Calculated mean nearest-neighbour distance and transverse speed of sound of crystals of space group P6_3/m

For 14 crystals of space group P6_3/m, we worked out the mean nearest-neighbour distance and transverse speed of sound. The method was PET-MAD-S 1.6, and the program was UPET. The table shows the values. The mean atomic mass is fixed by the formula. The calculations do not change it.

| crystal | mean nearest-neighbour distance (Å) | transverse speed of sound (km/s) | mean atomic mass (u) |
|---|---|---|---|
| Si3N4 | 1.73 | 6.189 | 20.04 |
| Ti4Al3 | 2.72 | 3.924 | 38.92 |
| Ge3N4 | 1.83 | 3.922 | 39.13 |
| Ti3S4 | 2.43 | 3.815 | 38.83 |
| Nb3S4 | 2.49 | 3.263 | 58.14 |
| Si3As3N | 2.01 | 3.199 | 46.15 |
| Nb3Se4 | 2.61 | 2.752 | 84.94 |
| Sn3N4 | 2.03 | 2.367 | 58.88 |
| Sc3Ru2 | 2.65 | 2.274 | 67.40 |
| Sn3P4 | 2.51 | 2.178 | 68.58 |
| Nb3Te4 | 2.80 | 2.071 | 112.73 |
| BaMo3Te3 | 2.87 | 1.849 | 115.43 |
| Hf3Ru2 | 2.62 | 1.576 | 147.52 |
| Ge3Sb4 | 2.70 | 1.373 | 100.70 |

In most cases, a higher transverse speed of sound goes with a lower mean atomic mass. There may be exceptions. The trend does not hold for Nb3Se4 and Sc3Ru2. Nb3Se4 has a transverse speed of sound of 2.752 km/s and Sc3Ru2 one of 2.274 km/s. Still, the mean atomic mass of Nb3Se4 is higher: 84.94 u against 67.40 u.

Si3N4 has the highest transverse speed of sound in the table, at 6.189 km/s. Ge3Sb4 has the lowest transverse speed of sound, at 1.373 km/s. The mean transverse speed of sound is 3.919 km/s for the 4 crystals that contain nitrogen. It is 2.507 km/s for the other crystals. We can follow one element down its group: Nb3S4 3.263 km/s, Nb3Se4 2.752 km/s, Nb3Te4 2.071 km/s. The transverse speed of sound drops from each crystal to the next.